For 9 crystals that contain copper, the Poisson's ratio, minimum direct gap and transverse speed of sound were calculated with LDA, using VASP, and are collected in the following table.

\begin{tabular}{lrrrr}
\hline
crystal & structure & Poisson's ratio & minimum direct gap (eV) & transverse speed of sound (km/s) \\
\hline
AlCuO2 & P6\_3/mmc & 0.31 & 2.57 & 4.08 \\
ScInCu2O4 & P-3m1 & 0.37 & 1.22 & 2.74 \\
ScInCu2O4 & C2/m & 0.38 & 1.39 & 2.66 \\
InCuO2 & P6\_3/mmc & 0.38 & 0.84 & 2.43 \\
CuI & zinc blende & 0.35 & 1.26 & 1.72 \\
CuSbCl4 & P2/m & 0.38 & 1.05 & 1.64 \\
Cu5AgCl6 & P3m1 & 0.43 & 0.37 & 1.47 \\
CuSbBr4 & P2/m & 0.37 & 0.80 & 1.39 \\
Cu2O & Pn-3m & 0.48 & 0.69 & 0.84 \\
\hline
\end{tabular}

The Poisson's ratio is highest for Cu2O (0.48) and lowest for AlCuO2 (0.31). Where the minimum direct gap is larger, the Poisson's ratio is mostly lower. Against this tendency, ScInCu2O4 (C2/m) has a larger minimum direct gap than CuSbBr4 (1.39 eV against 0.80 eV) and still a higher Poisson's ratio (0.38 against 0.37).